Crystals of space group C2/m that contain cadmium: band gap and formation energy

Collected here are 10 crystals of space group C2/m that contain cadmium together with their band gap and formation energy, as calculated in SIESTA with PBE. Unlike the other columns, the mean atomic mass is not calculated but taken from the chemical formula. It is worth keeping in mind that PBE tends to give band gaps smaller than those found in measurements.

\begin{tabular}{lrrr}
\hline
crystal & mean atomic mass (u) & band gap (eV) & formation energy (eV/atom) \\
\hline
Na6ZnCd2 & 47.57 & 0.0 & 0.0056 \\
Mg5Cd & 38.99 & 0.0 & -0.0466 \\
CdSbS2Br & 75.64 & 1.6 & -0.6898 \\
InCdS2Br & 74.25 & 1.4 & -0.8088 \\
ZnCd3O4 & 58.33 & 0.0 & -1.2789 \\
ZnGa4CdO8 & 41.76 & 0.7 & -1.5854 \\
Mg2Cd3O5 & 46.58 & 0.4 & -1.7219 \\
ZnAl2Ga2CdO8 & 35.66 & 1.6 & -1.9377 \\
V2Cd2O7 & 39.88 & 2.4 & -2.0373 \\
ZnAl4CdO8 & 29.55 & 2.4 & -2.3402 \\
\hline
\end{tabular}

Crystals with a higher formation energy tend to have a smaller band gap. Not every pair fits, however. Compared with Mg2Cd3O5, CdSbS2Br has the higher formation energy, -0.6898 eV/atom against -1.7219 eV/atom, and still its band gap of 1.6 eV is larger than the 0.4 eV of Mg2Cd3O5. Among these crystals, ZnAl4CdO8 has the lowest formation energy, -2.3402 eV/atom, and Na6ZnCd2 the highest, 0.0056 eV/atom.